For 13 crystals that contain silicon, volume per atom and band gap were calculated with CP2K at the PBE+D3(BJ) level, and the results are collected below. The mean atomic mass is not a calculated result but follows from the formula.

```
crystal   structure  volume per atom (Å³)  band gap (eV)  mean atomic mass (u)
Si3N4         I-43d                  9.59            4.1                  20.0
Si4GeC3       P-4m2                 12.23            0.0                  27.6
BaSiN2          R3m                 15.53            0.9                  48.4
Ca2Si          Pnma                 26.95            0.2                  36.1
ZnSiO3          R-3                  9.18            3.7                  28.3
SnSiO4       I4_1md                 10.21            2.1                  35.1
SiS2           Ibam                 23.45            2.5                  30.7
MgSiN2         R-3m                  8.42            4.3                  20.1
Ca2Hg3Si       R-3m                 23.20            0.0                 118.3
SnSiO4          I-4                 17.27            3.3                  35.1
SrSi           Cmcm                 26.58            0.0                  57.9
SiSe2          Ibam                 27.43            1.4                  62.0
SiO2       I4_1/amd                  8.70            5.9                  20.0
```

The largest volume per atom in the table belongs to SiSe2, at 27.43 Å³, and the smallest to MgSiN2, at 8.42 Å³. With some exceptions, the crystals whose mean atomic mass is higher also show a larger volume per atom. For BaSiN2 and SiS2, things go the other way: BaSiN2 leads in mean atomic mass with 48.4 u against 30.7 u, but its volume per atom is smaller, at 15.53 Å³ compared with 23.45 Å³. Another exception concerns Ca2Hg3Si and Ca2Si. With 118.3 u against 36.1 u, Ca2Hg3Si has the higher mean atomic mass of the two, but its volume per atom (23.20 Å³) is smaller than that of Ca2Si (26.95 Å³). Taking the 4 crystals that contain oxygen separately, their mean volume per atom is 11.34 Å³, and that of the others 19.26 Å³.